### Computed defect formation energy, maximum shift of a host atom and density of states near the Fermi level for point defects in crystals that contain cobalt

We calculated the defect formation energy, maximum shift of a host atom and density of states near the Fermi level of 8 point defects in crystals that contain cobalt using r2SCAN as implemented in the unnamed plane-wave code, and the results are collected in the following table.

| crystal | crystal structure | defect | defect formation energy (eV) | max. shift of a host atom (Å) | DOS within 0.4 eV of the Fermi level (states/eV per atom) |
|---|---|---|---|---|---|
| CeCo2Si2 | I4/mmm | Co-on-Ce antisite, cell of 25 atoms | 4.084 | 0.1 | 0.976 |
| Al4CoCu2Ir | Cmm2 | Al vacancy (site 3 of 3), cell of 31 atoms | 2.939 | 0.1 | 0.257 |
| Al6CoNi3Ru2 | Cmmm | C interstitial, cell of 37 atoms | 2.709 | 0.3 | 0.386 |
| TaCo2 | R-3m | Ta-on-Co antisite (site 1 of 2), +1% biaxial strain in the (111) plane, cell of 24 atoms | 1.970 | 0.1 | 1.243 |
| GaFe3Co4 | P4/mmm | Ga-on-Fe antisite (site 3 of 3), cell of 32 atoms | 0.302 | 0.0 | 0.303 |
| FeCo8Ni3 | P-31m | Ni-on-Co antisite (next to 8 Co, 1 Fe and 3 Ni), cell of 36 atoms | 0.071 | 0.0 | 0.811 |
| Ti2CoNiSi8 | Cmmm | Ni interstitial, cell of 25 atoms | −0.287 | 0.1 | 0.322 |
| Al4CoIr2 | R-3m | Al interstitial, cell of 29 atoms | −0.372 | 0.2 | 0.418 |

In this set of crystals, knowing the maximum shift of a host atom gives little indication of the defect formation energy. Of all entries, the Co-on-Ce antisite in CeCo2Si2 shows the highest defect formation energy, 4.084 eV, and the Al interstitial in Al4CoIr2 the lowest, −0.372 eV. We treat the defects as neutral and give their energies for the exchange of atoms with the pure elements.